For 9 films with (11-20) faces, the ionisation energy, electron affinity and band gap given in the table were obtained from HSE06 calculations performed with VASP. The geometries were taken from earlier relaxations performed with PBE.

\begin{tabular}{lrrrrr}
\hline
crystal & crystal structure & film & ionisation energy (eV) & electron affinity (eV) & band gap (eV) \\
\hline
CsRbICl(11-20) & R3m & 10.2 Å & 5.873 & 1.409 & 4.465 \\
MgZnO2(11-20) & P3m1 & 6.6 Å & 6.961 & 3.148 & 3.813 \\
YAl3N4(11-20) & P3m1 & 6.5 Å & 5.257 & 2.073 & 3.184 \\
Al2PN(11-20) & R3m & 6.9 Å & 5.792 & 3.591 & 2.201 \\
Ge(11-20) & P6\_3/mmc & 8.1 Å, H-capped & 5.061 & 3.070 & 1.990 \\
NaScTeS(11-20) & R3m & 6.0 Å & 5.100 & 3.190 & 1.909 \\
MgZrN2(11-20) & R-3m & 8.0 Å & 4.354 & 2.599 & 1.755 \\
WO3(11-20) & P6/mmm & 12.4 Å & 7.277 & 6.149 & 1.128 \\
Al4AsP3(11-20) & R3m & 5.9 Å & 5.974 & 4.935 & 1.039 \\
\hline
\end{tabular}

Of all entries, CsRbICl(11-20) shows the largest band gap, 4.465 eV, and Al4AsP3(11-20) the smallest, 1.039 eV. Across the table, the electron affinity generally runs opposite to the band gap: where the band gap is larger, the electron affinity is usually smaller. Not all pairs follow the trend. For Al2PN(11-20), the band gap is larger than for MgZrN2(11-20) (2.201 eV against 1.755 eV), while the electron affinity of Al2PN(11-20) (3.591 eV) is larger than that of MgZrN2(11-20) (2.599 eV).